SIESTA was used with LDA to calculate mean nearest-neighbour distance and formation energy. The calculations cover 11 crystals that contain nitrogen. The table below gives the results.

```
crystal       structure  mean nearest-neighbour distance (Å)  formation energy (eV/atom)
Hf2Ti2NbN5           Cm                               2.1256                       −2.29
Sc4AlInN6          Cmmm                               2.1488                       −1.96
Hf2V2N3             R3m                               2.0884                       −1.76
ScGaN2           P4/mmm                               2.1670                       −1.46
NaPN2             I-42d                               1.8242                       −1.11
CaMg2BiN         P4/mmm                               2.4179                       −0.98
TaW7N8             Fmm2                               2.1716                       −0.86
TaRuN2             P3m1                               1.9606                       −0.75
MoN         zinc blende                               1.9868                       −0.63
Ge3N4            P6_3/m                               1.8346                       −0.42
In2PN                Cm                               2.2537                       −0.17
```

The highest formation energy in the table is that of In2PN, −0.17 eV/atom. The lowest is that of Hf2Ti2NbN5, −2.29 eV/atom. Knowing the mean nearest-neighbour distance of a crystal in this table says little about its formation energy. For Sc4AlInN6 the mean nearest-neighbour distance is 2.1488 Å, and for TaW7N8 it is 2.1716 Å. These are close. The formation energy is −1.96 eV/atom and −0.86 eV/atom, which is a clear difference.